**Calculated minimum direct gap and electron affinity across films with (10-10) faces**

We compute the minimum direct gap and electron affinity of 9 films with (10-10) faces with PBEsol, using GPAW with local orbitals, and collect the results in the table.

| crystal | crystal structure | film | minimum direct gap (eV) | electron affinity (eV) |
|---|---|---|---|---|
| AgCl(10-10) | wurtzite | 10.9 Å | 1.5 | 5.0 |
| ZnO(10-10) | wurtzite | 5.6 Å | 1.3 | 4.6 |
| CdSe(10-10) | wurtzite | 7.4 Å | 1.4 | 4.4 |
| Sn3Te2Se(10-10) | P-3m1 | 7.6 Å | 0.5 | 4.3 |
| PtTe2(10-10) | CdI2 type | 3.5 Å | 1.1 | 4.2 |
| HgSe(10-10) | wurtzite | 3.8 Å | 1.0 | 4.2 |
| Pb6SeS5(10-10) | P-3m1 | 3.6 Å | 1.0 | 3.6 |
| BaCl2(10-10) | P-62m | 20.8 Å | 4.5 | 2.4 |
| SiC(10-10) | P6_3mc | 5.3 Å, H-capped | 3.2 | 1.8 |

At 4.5 eV, the minimum direct gap of BaCl2(10-10) exceeds that of every other crystal here, and at 0.5 eV, the minimum direct gap of Sn3Te2Se(10-10) falls below all the rest. We find no clear link between the electron affinity and the minimum direct gap in this set. Splitting the table, we find a mean minimum direct gap of 1.0 eV for the 4 crystals that contain selenium and of 2.3 eV for all others.